Listing of band gap, electron affinity and ionisation energy for films that contain oxygen

The band gap, electron affinity and ionisation energy of 7 films that contain oxygen follow, all computed in SIESTA with vdW-DF. These calculations use structures relaxed earlier with r2SCAN.

\begin{tabular}{lrrrrr}
\hline
crystal & crystal structure & film & band gap (eV) & electron affinity (eV) & ionisation energy (eV) \\
\hline
GeO2(001) & P4\_12\_12 & 9.0 Å & 2.325 & 5.70 & 8.0 \\
ScInO3(11-20) & R3c & 8.1 Å & 2.095 & 4.47 & 6.6 \\
GeSnO4(010) & Cmmm & 6.6 Å & 1.397 & 6.31 & 7.7 \\
NbVO4(100) & P-42\_1m & 7.0 Å & 0.243 & 4.94 & 5.2 \\
YAsO4(001) & I4\_1/a & 5.6 Å & 3.903 & 3.34 & 7.2 \\
Cu2O(311) & Pn-3m & 6.4 Å & 0.658 & 4.12 & 4.8 \\
Ta2O5(010) & Cmmm & 13.0 Å & 0.954 & 4.61 & 5.6 \\
\hline
\end{tabular}

Crystals with a higher ionisation energy tend to have a larger band gap as well. Not every pair follows the rule. The ionisation energy of GeO2(001) is higher than that of YAsO4(001), 8.0 eV against 7.2 eV, yet its band gap, 2.325 eV, is smaller than that of YAsO4(001), 3.903 eV. The highest ionisation energy belongs to GeO2(001) (8.0 eV), the lowest to Cu2O(311) (4.8 eV).